# Crystals that contain titanium: computed net spin moments per atom

Collected here are the net spin moments per atom of 12 crystals that contain titanium, as obtained from PBEsol calculations in FLEUR. No calculation is needed for the mean atomic mass, which is given by the formula.

```
crystal	mean atomic mass (u)	net moment per atom (μB)
CsTiICl2 (P4/mmm)	75.7	0.40
TiMnCo4Sn2 (P4/mmm)	72.0	0.88
TiTaCrN3 (P-3m1)	53.8	0.33
TiCrWN3 (P-3m1)	54.3	0.32
TiCrSe2 (P-3m1)	64.5	0.85
SrCaTiRuO6 (Pmmm)	37.3	0.00
TiMnCo4Sn2 (P4/nmm)	72.0	0.88
ZrTi2CrC4 (C2/m)	35.9	0.15
Ti2TaNbO8 (Immm)	41.5	0.08
TiCrCo2Sb2 (R3m)	76.9	0.33
La3TiAl2O9 (P4/mmm)	44.2	0.03
Ti6VSiC4 (P-6m2)	34.5	0.05
```

On the whole, a higher mean atomic mass goes with a larger net spin moment per atom in this table. For La3TiAl2O9 and ZrTi2CrC4 the tendency does not hold. With 44.2 u, the mean atomic mass of La3TiAl2O9 is higher than the 35.9 u of ZrTi2CrC4, yet its net spin moment per atom, 0.03 μB, is smaller than 0.15 μB. In the comparison of TiCrCo2Sb2 with TiMnCo4Sn2 (P4/mmm), the tendency is broken once more. Here TiCrCo2Sb2 has the higher mean atomic mass of the two, at 76.9 u against 72.0 u, whereas its net spin moment per atom of 0.33 μB is smaller than the 0.88 μB of TiMnCo4Sn2 (P4/mmm). Taken on their own, the 3 crystals that contain cobalt give a mean net spin moment per atom of 0.70 μB, against 0.25 μB for the rest.

Whether all of these crystals can actually be made is not shown by calculations of this kind, and some of them exist only on paper.